# Density of states near the Fermi level and mean nearest-neighbour distance of crystals that contain indium

The table below holds 14 crystals that contain indium. Its columns give the density of states near the Fermi level and mean nearest-neighbour distance. The values come from calculations with LDA in CP2K 2026.2.

```json
[
  {"crystal": "Cr4GaInC2", "structure": "P-6m2", "DOS within 0.2 eV of the Fermi level (states/eV per atom)": 0.904, "mean nearest-neighbour distance (Å)": 2.128},
  {"crystal": "InSb", "structure": "rock salt", "DOS within 0.2 eV of the Fermi level (states/eV per atom)": 0.607, "mean nearest-neighbour distance (Å)": 2.999},
  {"crystal": "InPb", "structure": "R-3m", "DOS within 0.2 eV of the Fermi level (states/eV per atom)": 0.435, "mean nearest-neighbour distance (Å)": 3.336},
  {"crystal": "Ti3InC", "structure": "Pm-3m", "DOS within 0.2 eV of the Fermi level (states/eV per atom)": 0.672, "mean nearest-neighbour distance (Å)": 2.254},
  {"crystal": "In4SbP2N", "structure": "R3m", "DOS within 0.2 eV of the Fermi level (states/eV per atom)": 0.108, "mean nearest-neighbour distance (Å)": 2.418},
  {"crystal": "InAg", "structure": "P-3m1", "DOS within 0.2 eV of the Fermi level (states/eV per atom)": 0.333, "mean nearest-neighbour distance (Å)": 2.845},
  {"crystal": "In2PN", "structure": "P-3m1", "DOS within 0.2 eV of the Fermi level (states/eV per atom)": 0.379, "mean nearest-neighbour distance (Å)": 2.469},
  {"crystal": "In3Ni2", "structure": "P-3m1", "DOS within 0.2 eV of the Fermi level (states/eV per atom)": 0.318, "mean nearest-neighbour distance (Å)": 2.589},
  {"crystal": "InBi", "structure": "P4/mmm", "DOS within 0.2 eV of the Fermi level (states/eV per atom)": 0.519, "mean nearest-neighbour distance (Å)": 3.409},
  {"crystal": "In3BSb2N2", "structure": "Pm", "DOS within 0.2 eV of the Fermi level (states/eV per atom)": 0.169, "mean nearest-neighbour distance (Å)": 2.170},
  {"crystal": "Al2InSbP2", "structure": "P3m1", "DOS within 0.2 eV of the Fermi level (states/eV per atom)": 0.144, "mean nearest-neighbour distance (Å)": 2.453},
  {"crystal": "In2BiSb", "structure": "P4mm", "DOS within 0.2 eV of the Fermi level (states/eV per atom)": 0.223, "mean nearest-neighbour distance (Å)": 3.006},
  {"crystal": "InGeSbTe4", "structure": "I-4m2", "DOS within 0.2 eV of the Fermi level (states/eV per atom)": 0.428, "mean nearest-neighbour distance (Å)": 2.943},
  {"crystal": "GaIn2Se2S2", "structure": "P3m1", "DOS within 0.2 eV of the Fermi level (states/eV per atom)": 0.428, "mean nearest-neighbour distance (Å)": 2.476}
]
```

The range of the density of states near the Fermi level runs from 0.108 states/eV per atom for In4SbP2N to 0.904 states/eV per atom for Cr4GaInC2. There is no clear tendency linking the density of states near the Fermi level to the mean nearest-neighbour distance here. The 3 crystals that contain phosphorus have a mean density of states near the Fermi level of 0.210 states/eV per atom. The others have a mean of 0.458 states/eV per atom.